Table of surface energy and mean nearest-neighbour distance for films with (11-20) faces that contain phosphorus

Calculations with PET-MAD-S 1.6 in UPET supplied the surface energy and mean nearest-neighbour distance shown below for 7 films with (11-20) faces that contain phosphorus.

<table>
<tr><th>crystal</th><th>crystal structure</th><th>film</th><th>surface energy (J/m²)</th><th>mean nearest-neighbour distance (Å)</th></tr>
<tr><td>In2PN(11-20)</td><td>P3m1</td><td>5.8 Å</td><td>0.684</td><td>2.2051</td></tr>
<tr><td>GaAlP2(11-20)</td><td>P3m1</td><td>3.9 Å</td><td>0.724</td><td>2.2869</td></tr>
<tr><td>Al2AsP(11-20)</td><td>P3m1</td><td>4.0 Å</td><td>0.694</td><td>2.3220</td></tr>
<tr><td>Ga2AsP(11-20)</td><td>P3m1</td><td>7.8 Å</td><td>0.665</td><td>2.3538</td></tr>
<tr><td>Al2SbP(11-20)</td><td>P3m1</td><td>4.1 Å</td><td>0.515</td><td>2.3809</td></tr>
<tr><td>AlInSbP(11-20)</td><td>R3m</td><td>6.4 Å</td><td>0.666</td><td>2.4626</td></tr>
<tr><td>In2AsP(11-20)</td><td>P3m1</td><td>8.4 Å</td><td>0.553</td><td>2.5482</td></tr>
</table>

The mean nearest-neighbour distance is largest for In2AsP(11-20) and smallest for In2PN(11-20), the two values being 2.5482 Å and 2.2051 Å. The mean nearest-neighbour distance and the surface energy broadly move in opposite directions: where the former is larger, the latter is usually lower. Compared with In2PN(11-20), GaAlP2(11-20) has the larger mean nearest-neighbour distance (2.2869 Å against 2.2051 Å) and yet the higher surface energy (0.724 J/m² against 0.684 J/m²).